**Values of defect formation energy and density of states near the Fermi level across point defects in crystals that contain carbon**

The table lists the defect formation energy and density of states near the Fermi level of 18 point defects in crystals that contain carbon, calculated with PBE in VASP 6.6.1.

```
crystal     crystal structure                                              defect  defect formation energy (eV)  DOS within 0.4 eV of the Fermi level (states/eV per atom)
NbC                 rock salt                         C vacancy, cell of 31 atoms                         -1.05                                                      0.382
Si7C                    P-43m   C-on-Si antisite (next to 4 Si), cell of 32 atoms                         -0.67                                                      0.086
Ge4SnC                   P3m1         Ge vacancy (next to 4 Ge), cell of 23 atoms                          0.16                                                      0.318
SiGe4C5                    Cm    Si-on-C antisite (site 1 of 5), cell of 30 atoms                          0.33                                                      0.043
ZrTaC2                 P4/mmm                 Ta-on-Zr antisite, cell of 32 atoms                          0.49                                                      0.274
WSiC2                  P6_3mc                   Si interstitial, cell of 33 atoms                          1.31                                                      0.360
LaB5C                    P4mm                        La vacancy, cell of 55 atoms                          1.67                                                      0.195
Zr4C3N                  Pm-3m                   C-on-N antisite, cell of 32 atoms                          1.86                                                      0.204
Ti2HgC2                  P4mm                    C interstitial, cell of 41 atoms                          1.90                                                      0.338
TaC                    P6_3mc          Ta vacancy (site 2 of 2), cell of 31 atoms                          3.91                                                      0.381
Hf3WC4                   R-3m                         W vacancy, cell of 31 atoms                          4.38                                                      0.245
ZrTa3C4                P2_1/m          Ta vacancy (site 2 of 3), cell of 31 atoms                          4.74                                                      0.251
TaNb2VC3                  R3m                        Ta vacancy, cell of 27 atoms                          5.11                                                      0.522
Hf3CN2                 I4/mmm  Hf vacancy (next to 4 C and 2 N), cell of 29 atoms                          5.21                                                      0.228
Ti2CN                    R-3m  Ti vacancy (next to 3 C and 3 N), cell of 31 atoms                          5.77                                                      0.266
Ti2Ta2NbC5                 Cm          Ti vacancy (site 2 of 2), cell of 29 atoms                          5.87                                                      0.268
Ta2NbCN2                   Pm                        Nb vacancy, cell of 35 atoms                          6.19                                                      0.325
MoSi3C4                  P3m1          Si vacancy (site 1 of 3), cell of 31 atoms                          6.39                                                      0.296
```

At the extremes of density of states near the Fermi level lie the Ta vacancy in TaNb2VC3, with 0.522 states/eV per atom, and the Si-on-C antisite in SiGe4C5, with 0.043 states/eV per atom. Across these crystals, the density of states near the Fermi level does not follow the defect formation energy in any evident way. Defect energies are referenced to the pure elements as reservoirs for exchanged atoms, and all defects are neutral.